## Computed electronic permittivity, minimum optical phonon frequency and volume per atom of crystals of space group P4/mmm that contain oxygen

The table lists the electronic permittivity, minimum optical phonon frequency and volume per atom of 12 crystals of space group P4/mmm that contain oxygen, calculated with PBE in VASP.

| crystal | electronic relative permittivity | min. optical phonon at Γ (cm⁻¹) | volume per atom (Å³) |
|---|---|---|---|
| BaHfAl2O6 | 5.1 | -223 | 10.65 |
| KLaTi2O6 | 6.4 | -113 | 12.20 |
| SrTi2PbO6 | 7.3 | -162 | 12.37 |
| RbNaTa2O6 | 5.5 | -87 | 13.03 |
| Ba2TaAlO6 | 4.9 | 96 | 13.28 |
| Ba2TaGaO6 | 5.1 | 77 | 13.66 |
| BaCaZr2O6 | 4.8 | -141 | 14.67 |
| Ba3ZrSn2O9 | 4.9 | 70 | 14.77 |
| Ba2TaInO6 | 4.9 | -151 | 14.92 |
| Ba2ZrHfO6 | 4.8 | 75 | 15.02 |
| Sr2InAgO4 | 4.5 | -86 | 18.22 |
| BaCaO2 | 4.1 | -207 | 18.71 |

Crystals with a higher electronic permittivity generally have a smaller volume per atom. Take SrTi2PbO6 and BaHfAl2O6. The electronic permittivity of SrTi2PbO6 is higher, 7.3 against 5.1, but its volume per atom, 12.37 Å³, is larger than that of BaHfAl2O6, 10.65 Å³. Of the entries, 8 contain barium. Their electronic permittivity averages 4.8, against 5.9 for the others.

A negative entry in the phonon table stands for an imaginary frequency. Such a frequency means that the structure, in this form, is not stable.